For 10 crystals of space group Amm2 that contain antimony, we calculated the densities of states near the Fermi level with PBEsol in GPAW, and the results are collected in the table below. Only the mean atomic mass is derived from the formula, not from the calculations.

\begin{tabular}{lrr}
\hline
crystal & DOS within 0.2 eV of the Fermi level (states/eV per atom) & mean atomic mass (u) \\
\hline
GeSnSbCl & 0.46 & 87 \\
SbSe2F & 0.45 & 75 \\
Au4SiGeSb4 & 0.37 & 138 \\
ScNbGa2Sb2 & 0.36 & 87 \\
In2Cu3Sb & 0.34 & 90 \\
Ag4SiGeSb4 & 0.34 & 102 \\
SnPbSbCl & 0.33 & 121 \\
BSb3As4 & 0.32 & 84 \\
In4Bi3Sb & 0.29 & 151 \\
Al2GaBSb3N & 0.21 & 64 \\
\hline
\end{tabular}

Among the crystals listed, the highest density of states near the Fermi level is found for GeSnSbCl, at 0.46 states/eV per atom, while Al2GaBSb3N has the lowest, at 0.21 states/eV per atom. For these crystals, knowing the mean atomic mass gives little indication of the density of states near the Fermi level.